Crystals of four elements, computed effective electron mass and volume per atom

The table holds calculated effective electron mass and volume per atom of 18 crystals of four elements. Method: PBEsol. Program: VASP 6.6.1. The mean atomic mass is not a calculated result. It follows from the formula.

| crystal | electron mass (mₑ) | mean atomic mass (u) | volume per atom (Å³) |
|---|---|---|---|
| LaScAl2O6 (I-42m) | 1.3 | 33.38 | 10.106 |
| SrTiAl2O6 (P4/mmm) | 0.9 | 28.54 | 9.805 |
| MgSc2GeO6 (P4/mmm) | 0.8 | 28.28 | 10.209 |
| CaTi2PbO6 (P4mm) | 0.7 | 43.90 | 12.032 |
| KAlAgF5 (Pmmm) | 0.6 | 33.62 | 14.919 |
| BaCaHf2O6 (Pmm2) | 0.6 | 63.04 | 13.955 |
| La2YAlO6 (Fm-3m) | 0.6 | 48.97 | 12.773 |
| La2ScAlO6 (P4/mmm) | 0.6 | 44.58 | 11.922 |
| Rb2IBrO6 (Cm) | 0.5 | 47.37 | 17.767 |
| NaZr2AlO6 (Pmm2) | 0.5 | 32.84 | 13.312 |
| Ba2TaBiO6 (R-3) | 0.5 | 76.06 | 15.673 |
| Lu2MgHfO6 (R3) | 0.4 | 64.87 | 12.291 |
| LuMgAlO4 (I4mm) | 0.3 | 41.46 | 10.630 |
| BaAlSiH (P3m1) | 0.3 | 48.35 | 20.500 |
| K4ZnAsP (R3m) | 0.3 | 46.81 | 34.461 |
| Al2GaP2N (Imm2) | 0.2 | 33.27 | 16.711 |
| ZnIn4CdO8 (F-43m) | 0.2 | 54.65 | 13.359 |
| MgCdSi2As4 (I-4) | 0.1 | 61.57 | 23.555 |

Where the volume per atom is larger, the effective electron mass is mostly smaller. Compare KAlAgF5 and LuMgAlO4. For KAlAgF5, the volume per atom is 14.919 Å³, for LuMgAlO4 it is 10.630 Å³. So the volume per atom of KAlAgF5 is larger. But the effective electron mass of KAlAgF5, 0.6 mₑ, is larger than that of LuMgAlO4, 0.3 mₑ. The crystals that contain oxygen number 13. Their volume per atom is 12.603 Å³ on average, against 22.029 Å³ for the others.